Crystals of space group R-3m that contain oxygen: formation energy and effective electron mass

The table holds calculated formation energy and effective electron mass of 7 crystals of space group R-3m that contain oxygen. Method: LDA. Program: SIESTA 5.4.2. Unlike the other values, the mean atomic mass is fixed by the formula.

```
crystal     formation energy (eV/atom)  mean atomic mass (u)  electron mass (mₑ)
Mg2AlGa3O8                      -2.817                  29.5               0.311
Sc3Zn2InO8                      -2.977                  36.3               0.354
ZrGeO4                          -2.702                  38.0               0.850
Al3InCd2O8                      -2.664                  39.2               0.267
Zn2Ga3InO8                      -2.071                  41.6               0.229
InCuO2                          -1.349                  52.6               0.474
YAgO2                           -2.585                  57.2               0.605
```

A higher formation energy mostly goes with a higher mean atomic mass. Compare Mg2AlGa3O8 and Sc3Zn2InO8. For Mg2AlGa3O8, the formation energy is -2.817 eV/atom, for Sc3Zn2InO8 it is -2.977 eV/atom. So the formation energy of Mg2AlGa3O8 is higher. But the mean atomic mass of Mg2AlGa3O8, 29.5 u, is lower than that of Sc3Zn2InO8, 36.3 u. InCuO2 has the highest formation energy in the table, -1.349 eV/atom. The lowest formation energy belongs to Sc3Zn2InO8, with -2.977 eV/atom.